### Computed values for crystals that contain copper: mean nearest-neighbour distance and density

Calculations with CHGNet 0.3.0+D3(BJ) in the chgnet package give the mean nearest-neighbour distance and density of the 7 crystals that contain copper listed in the table below. Unlike the other columns, the mean atomic mass is not calculated but follows from the formula alone.

<table>
<tr><th>crystal</th><th>mean nearest-neighbour distance (Å)</th><th>mean atomic mass (u)</th><th>density (g/cm³)</th></tr>
<tr><td>AlCuS2 (R3m)</td><td>2.222</td><td>39</td><td>3.6</td></tr>
<tr><td>ScInCu2O4 (P-31m)</td><td>1.913</td><td>44</td><td>5.5</td></tr>
<tr><td>CuCl (wurtzite)</td><td>2.299</td><td>49</td><td>4.4</td></tr>
<tr><td>CdCu2SnS4 (I-42m)</td><td>2.338</td><td>61</td><td>4.9</td></tr>
<tr><td>GaCuSe2 (I-42d)</td><td>2.397</td><td>73</td><td>5.6</td></tr>
<tr><td>CdCu2SnSe4 (I-42m)</td><td>2.460</td><td>84</td><td>5.8</td></tr>
<tr><td>CdCu2SnTe4 (I-42m)</td><td>2.622</td><td>109</td><td>6.1</td></tr>
</table>

The highest density in the table belongs to CdCu2SnTe4 (6.1 g/cm³), the lowest to AlCuS2 (3.6 g/cm³). As a broad tendency, the crystals with the higher mean atomic mass are also those with the higher density, but the tendency admits exceptions. Compare CuCl with ScInCu2O4. The mean atomic mass is 49 u for CuCl and 44 u for ScInCu2O4, so that of CuCl is higher. Even so, the density of CuCl, 4.4 g/cm³, is lower than that of ScInCu2O4, 5.5 g/cm³. Comparing CuCl with ScInCu2O4, the lower density of CuCl despite its heavier atoms follows entirely from its larger volume per atom, 18.70 Å³ against 13.19 Å³. Mean atomic mass divided by volume per atom gives the density, and here the denominator dominates. Consider the series CdCu2SnS4 4.9 g/cm³, CdCu2SnSe4 5.8 g/cm³, CdCu2SnTe4 6.1 g/cm³. One element is replaced by the next one down its group, and each time the density increases. The 3 crystals that contain cadmium have a mean density of 5.6 g/cm³, the others one of 4.8 g/cm³.